Calculated mean nearest-neighbour distance and surface energy of films that contain indium

The following table contains 9 films that contain indium. For each, the mean nearest-neighbour distance and surface energy were computed with PET-MAD-S 1.6 in UPET.

```
crystal          crystal structure    film  mean nearest-neighbour distance (Å)  surface energy (J/m²)
LuIn3(111)              Cu3Au type   7.8 Å                                3.160                   0.83
AlInSbAs(11-20)               P3m1  10.9 Å                                2.538                   0.54
In2O3(0001)                   R-3c   9.8 Å                                2.077                   1.39
ScInN2(110)                 P4/mmm   6.9 Å                                2.243                   1.13
In5Sb3P2(100)                 Imm2   4.4 Å                                2.595                   0.44
AlGaInAs3(010)                Imm2   4.2 Å                                2.436                   0.56
InTe(100)                   I4/mcm  12.9 Å                                2.997                   0.16
InCuO2(11-20)             P6_3/mmc   5.0 Å                                1.881                   1.11
Y2Sc2InN5(110)              I4/mmm   9.5 Å                                2.254                   1.08
```

A higher surface energy mostly goes together with a smaller mean nearest-neighbour distance in this table. One departure from the trend concerns LuIn3(111) and AlInSbAs(11-20). With a surface energy of 0.83 J/m², LuIn3(111) lies above AlInSbAs(11-20) at 0.54 J/m², but its mean nearest-neighbour distance, 3.160 Å, is larger than that of AlInSbAs(11-20), 2.538 Å.